This table gives calculated values of the mean nearest-neighbour distance and minimum direct gap for 13 crystals of space group Cm. All calculations were carried out with PBEsol in VASP.

```
crystal      mean nearest-neighbour distance (Å)  minimum direct gap (eV)
AlIn2Sb3                                    2.73                      0.2
HfWO5                                       1.89                      0.9
K2BrClO6                                    1.84                      3.8
Na2ZnSnSe3S                                 2.55                      0.6
Zn4Hg4Se3S5                                 2.40                      0.2
Hf2SnPb3O9                                  2.11                      3.0
Ta3VO10                                     1.85                      0.8
Y3Sc2In3N8                                  2.31                      1.1
Al3Ga3InAs7                                 2.46                      0.8
Si11Ge                                      2.35                      0.5
Y2Al3GaN6                                   1.95                      2.5
Mg2CdGeO4                                   2.05                      1.1
CdH2O2                                      1.24                      1.6
```

Crystals with a larger minimum direct gap tend to have a smaller mean nearest-neighbour distance, although the trend is not perfect. Compare Hf2SnPb3O9 with Ta3VO10: Hf2SnPb3O9 has the larger minimum direct gap (3.0 eV against 0.8 eV) but the larger mean nearest-neighbour distance (2.11 Å against 1.85 Å). The largest mean nearest-neighbour distance here is that of AlIn2Sb3, 2.73 Å, and the smallest is found for CdH2O2, 1.24 Å.